### Computed change in volume per atom, maximum gap near the Fermi level and distance to the site's neighbours for point defects in crystals that contain sulfur

Here are the change in volume per atom, maximum gap near the Fermi level and distance to the site's neighbours of 10 point defects in crystals that contain sulfur, as obtained from PBE calculations with VASP.

```json
[
  {"crystal": "Zn3SeS2", "crystal structure": "Cm", "defect": "Cl-doped, cell of 36 atoms", "change in volume (%)": 1.3, "max. gap near the Fermi level (eV)": 1.63, "mean distance to neighbours (Å)": 2.60},
  {"crystal": "MgCd3S4", "crystal structure": "Amm2", "defect": "8.33% In", "change in volume (%)": 1.2, "max. gap near the Fermi level (eV)": 1.31, "mean distance to neighbours (Å)": 2.58},
  {"crystal": "Tl2SnAs2S6", "crystal structure": "P-3", "defect": "Pb-doped, cell of 33 atoms", "change in volume (%)": 0.8, "max. gap near the Fermi level (eV)": 0.95, "mean distance to neighbours (Å)": 2.70},
  {"crystal": "ZnCdSeS", "crystal structure": "P3m1", "defect": "Al-doped, cell of 32 atoms", "change in volume (%)": -0.5, "max. gap near the Fermi level (eV)": 0.93, "mean distance to neighbours (Å)": 2.40},
  {"crystal": "CsSbS2", "crystal structure": "P2_1/c", "defect": "12.5% Cl", "change in volume (%)": 3.3, "max. gap near the Fermi level (eV)": 0.73, "mean distance to neighbours (Å)": 3.19},
  {"crystal": "Ag4SO", "crystal structure": "P-43m", "defect": "N-doped, cell of 24 atoms", "change in volume (%)": -0.8, "max. gap near the Fermi level (eV)": 0.67, "mean distance to neighbours (Å)": 2.03},
  {"crystal": "Mg2Hg2SeS3", "crystal structure": "P3m1", "defect": "12.5% Al", "change in volume (%)": -0.8, "max. gap near the Fermi level (eV)": 0.65, "mean distance to neighbours (Å)": 2.31},
  {"crystal": "Pb2SeS", "crystal structure": "Pmmn", "defect": "N-doped, cell of 32 atoms", "change in volume (%)": -2.2, "max. gap near the Fermi level (eV)": 0.33, "mean distance to neighbours (Å)": 2.85},
  {"crystal": "SnPb2S3", "crystal structure": "P-3m1", "defect": "Bi-doped, cell of 24 atoms", "change in volume (%)": 0.1, "max. gap near the Fermi level (eV)": 0.28, "mean distance to neighbours (Å)": 2.91},
  {"crystal": "SnPbSeS", "crystal structure": "R3m", "defect": "14.3% N", "change in volume (%)": -1.6, "max. gap near the Fermi level (eV)": 0.26, "mean distance to neighbours (Å)": 2.84}
]
```

- Of all entries, Cl-doped Zn3SeS2 has the largest maximum gap near the Fermi level (1.63 eV), while the maximum gap near the Fermi level of SnPbSeS with 14.3% N is smallest (0.26 eV).
- There is a tendency for the maximum gap near the Fermi level to be larger where the change in volume per atom is larger.
- Bi-doped SnPb2S3 and N-doped Ag4SO go against this: the change in volume per atom of Bi-doped SnPb2S3 is larger (0.1 % against -0.8 %), yet its maximum gap near the Fermi level is smaller (0.28 eV against 0.67 eV).
- Split the table into the 3 crystals that contain lead and the others: the mean maximum gap near the Fermi level is 0.29 eV for the first group and 0.98 eV for the second.